# Crystals that contain indium: formation energy, density, volume per atom and band gap

For 9 crystals that contain indium, formation energy, density, volume per atom and band gap were calculated with r2SCAN+D3(BJ) using the unnamed code. The results are tabulated below.

```
crystal     structure  formation energy (eV/atom)  density (g/cm³)  volume per atom (Å³)  band gap (eV)
InCuAg2         P-6m2                      0.1424             9.58                17.069            0.0
InBiTe3           R3m                     -0.3202             7.07                33.185            0.3
InGaZnO4          R3m                     -1.9078             6.45                11.553            1.8
YGaIn2N4           Cm                     -0.6029             6.16                14.981            0.8
AlGa3InSb5        R3m                     -0.1947             5.36                29.745            0.2
InS              C2/m                     -0.7610             5.17                23.608            1.5
InBAsN          P-6m2                      0.3733             4.87                18.298            0.0
AlGa2In3P6         C2                     -0.4543             4.26                22.618            1.7
InB5PN5          P3m1                     -0.2122             3.54                10.552            0.0
```

- Averaged over the 4 crystals that contain gallium, the band gap is 1.1 eV. For the rest it is 0.4 eV.
- Where the formation energy is higher, the band gap is mostly smaller.
- The trend does not hold for AlGa3InSb5 and InB5PN5. With -0.1947 eV/atom against -0.2122 eV/atom, the formation energy of AlGa3InSb5 is higher, while its band gap, 0.2 eV against 0.0 eV, is larger.